The table lists the Fermi velocity, density and volume per atom of 8 crystals that contain manganese, calculated with PBE in GPAW.

| crystal | structure | mean Fermi velocity (×10⁵ m/s) | density (g/cm³) | volume per atom (Å³) |
|---|---|---|---|---|
| MnInNi2 | Heusler | 4.63 | 8.6 | 13.844 |
| MnAlPtSn | F-43m | 3.01 | 9.4 | 17.410 |
| MnSi | zinc blende | 4.84 | 3.5 | 19.891 |
| MnCoNiPt | Pmmm | 2.59 | 12.0 | 12.679 |
| MnCrSe2 | P-3m1 | 3.46 | 6.0 | 18.427 |
| MnAgSi | half-Heusler | 8.81 | 5.8 | 18.080 |
| Hf3Mn | P4/mmm | 2.80 | 12.8 | 19.161 |
| MnCoTe | half-Heusler | 4.31 | 8.0 | 16.721 |

- Of all entries, MnAgSi reaches the highest Fermi velocity with 8.81 ×10⁵ m/s, while MnCoNiPt stays at 2.59 ×10⁵ m/s, the lowest value listed.
- There is a general tendency for the density to be lower in crystals where the Fermi velocity is higher.
- Compare MnInNi2 and MnCrSe2: the Fermi velocity of MnInNi2 is higher (4.63 ×10⁵ m/s against 3.46 ×10⁵ m/s), while its density of 8.6 g/cm³ is higher than the 6.0 g/cm³ of MnCrSe2.